I calculated the Debye temperature, mean nearest-neighbour distance, bulk modulus and Poisson's ratio of 11 crystals that contain sodium with r2SCAN+D3(BJ), using GPAW 26.7.0, and collect the results in the table below.

```
crystal	structure	elastic Debye temperature (K)	mean nearest-neighbour distance (Å)	bulk modulus (GPa)	Poisson's ratio
K3NaH4	Pm-3m	359.75	2.712	17	0.19
KNaH2	P4/mmm	403.31	2.619	19	0.19
KNaTe	P4/nmm	189.93	3.231	20	0.27
KNa3H4	Pm-3m	459.06	2.511	22	0.18
NaH	rock salt	547.82	2.373	26	0.15
Na4H3F	Pm-3m	526.95	2.345	32	0.18
NaSnP	P6_3mc	281.69	2.708	37	0.23
Na2HF	P4/mmm	521.27	2.322	40	0.20
Na2Ag2TeSe	P4mm	203.72	2.887	40	0.31
Na4HF3	Pm-3m	514.80	2.305	48	0.22
NaF	rock salt	512.33	2.290	57	0.23
```

As a rule, though not without exception, a crystal with a larger mean nearest-neighbour distance has a lower Debye temperature here. I find a departure from this tendency in NaH and NaF. The mean nearest-neighbour distance is 2.373 Å for NaH and 2.290 Å for NaF, so it is larger for NaH, yet the Debye temperature of NaH, 547.82 K, is higher than the 512.33 K of NaF. The calculated mean nearest-neighbour distance is smallest for NaF, with 2.290 Å, and largest for KNaTe, with 3.231 Å.